For 6 cobalt interstitials, the defect formation energy and maximum shift of a host atom were calculated with r2SCAN using the unnamed code, and the results are given below.

| crystal | crystal structure | defect | defect formation energy (eV) | max. shift of a host atom (Å) |
|---|---|---|---|---|
| CoNi3MoSi7 | R3m | Co interstitial, cell of 37 atoms | −0.481 | 2.40 |
| CoSi2 | fluorite | Co interstitial, cell of 25 atoms | −0.124 | 0.09 |
| SiC | P6_3mc | Co interstitial, cell of 73 atoms | 5.387 | 0.12 |
| InN | rock salt | Co interstitial, cell of 33 atoms | 4.695 | 0.33 |
| CoAu5Sn6 | P-3m1 | Co interstitial, cell of 37 atoms | 0.476 | 0.14 |
| Co9Ge4B2 | I-42m | Co interstitial, cell of 31 atoms | 0.996 | 0.29 |

The maximum shift of a host atom of the Co interstitial in CoNi3MoSi7, 2.40 Å, is the largest value in the table, and that of the Co interstitial in CoSi2, 0.09 Å, is the smallest. No clear connection between the maximum shift of a host atom and the defect formation energy can be seen in this table.